Table of ionisation energy, surface energy and mean nearest-neighbour distance for films that contain hafnium

This table gives ionisation energy, surface energy and mean nearest-neighbour distance for 12 films that contain hafnium. None of these values are measured. They come from r2SCAN calculations carried out in VASP.

```json
[
  {"crystal": "HfSiC2(11-20)", "crystal structure": "P3m1", "film": "5.0 Å", "ionisation energy (eV)": 3.711, "surface energy (J/m²)": 1.9, "mean nearest-neighbour distance (Å)": 1.91},
  {"crystal": "HfSi2C3(110)", "crystal structure": "Cmc2_1", "film": "14.9 Å", "ionisation energy (eV)": 3.788, "surface energy (J/m²)": 2.3, "mean nearest-neighbour distance (Å)": 1.90},
  {"crystal": "ZrHfSe4(11-20)", "crystal structure": "R-3m", "film": "9.9 Å", "ionisation energy (eV)": 4.883, "surface energy (J/m²)": -0.3, "mean nearest-neighbour distance (Å)": 2.62},
  {"crystal": "Hf2N2O(100)", "crystal structure": "C2/m", "film": "17.7 Å", "ionisation energy (eV)": 4.971, "surface energy (J/m²)": 1.8, "mean nearest-neighbour distance (Å)": 2.09},
  {"crystal": "K4HfCS6(010)", "crystal structure": "Imm2", "film": "11.3 Å", "ionisation energy (eV)": 5.085, "surface energy (J/m²)": 0.2, "mean nearest-neighbour distance (Å)": 2.38},
  {"crystal": "MgHf2O5(001)", "crystal structure": "Cmcm", "film": "5.2 Å", "ionisation energy (eV)": 5.691, "surface energy (J/m²)": 2.0, "mean nearest-neighbour distance (Å)": 1.92},
  {"crystal": "HfO2(110)", "crystal structure": "I4_1/amd", "film": "7.0 Å", "ionisation energy (eV)": 6.175, "surface energy (J/m²)": 2.0, "mean nearest-neighbour distance (Å)": 1.98},
  {"crystal": "HfSnO4(100)", "crystal structure": "C2/m", "film": "10.5 Å", "ionisation energy (eV)": 6.192, "surface energy (J/m²)": 1.4, "mean nearest-neighbour distance (Å)": 2.04},
  {"crystal": "ZrHfO4(010)", "crystal structure": "Pmmn", "film": "3.6 Å", "ionisation energy (eV)": 6.421, "surface energy (J/m²)": 1.1, "mean nearest-neighbour distance (Å)": 1.98},
  {"crystal": "HfSnS4(110)", "crystal structure": "Imma", "film": "7.8 Å", "ionisation energy (eV)": 6.422, "surface energy (J/m²)": 0.5, "mean nearest-neighbour distance (Å)": 2.44},
  {"crystal": "HfTiO4(010)", "crystal structure": "P2_12_12", "film": "7.6 Å", "ionisation energy (eV)": 6.778, "surface energy (J/m²)": 1.5, "mean nearest-neighbour distance (Å)": 1.91},
  {"crystal": "HfGeO4(010)", "crystal structure": "Cmmm", "film": "13.3 Å", "ionisation energy (eV)": 7.680, "surface energy (J/m²)": 1.3, "mean nearest-neighbour distance (Å)": 1.92}
]
```

Crystals with a larger mean nearest-neighbour distance mostly have a lower surface energy, though this is a tendency and not a strict rule. Compare HfO2(110) with HfTiO4(010). Although HfO2(110) has the larger mean nearest-neighbour distance (1.98 Å versus 1.91 Å), its surface energy of 2.0 J/m² is higher than the 1.5 J/m² of HfTiO4(010).